# Density and lattice parameter a for a set of crystals of space group Pm-3n

For 11 crystals of space group Pm-3n, the table gives density and lattice parameter a. The values come from MACE-MPA-0 calculations that I run in MACE. No calculation goes into the mean atomic mass. The formula fixes it.

| crystal | density (g/cm³) | mean atomic mass (u) | a (Å) |
|---|---|---|---|
| Ta3Ir | 17.961 | 183.8 | 5.14 |
| Ta3Rh | 15.832 | 161.4 | 5.14 |
| PtMo3 | 12.736 | 120.7 | 5.01 |
| Nb3Ir | 11.257 | 117.7 | 5.18 |
| V3Ir | 10.668 | 86.3 | 4.75 |
| Ti3Ir | 9.073 | 84.0 | 4.97 |
| Nb3Ga | 8.365 | 87.1 | 5.17 |
| V3Ga | 6.764 | 55.6 | 4.78 |
| Ti3In | 5.904 | 64.6 | 5.26 |
| Ti | 4.604 | 47.9 | 5.17 |
| MgO | 2.249 | 20.2 | 5.63 |

Crystals with a higher density mostly have a higher mean atomic mass as well, though not without exception. V3Ir and Nb3Ga go against this: V3Ir has the higher density (10.668 g/cm³ against 8.365 g/cm³), yet its mean atomic mass is lower, 86.3 u against 87.1 u. Even with its heavier atoms, Nb3Ga has the lower density. Each atom takes up 17.293 Å³, compared with 13.427 Å³ in V3Ir, and that settles it.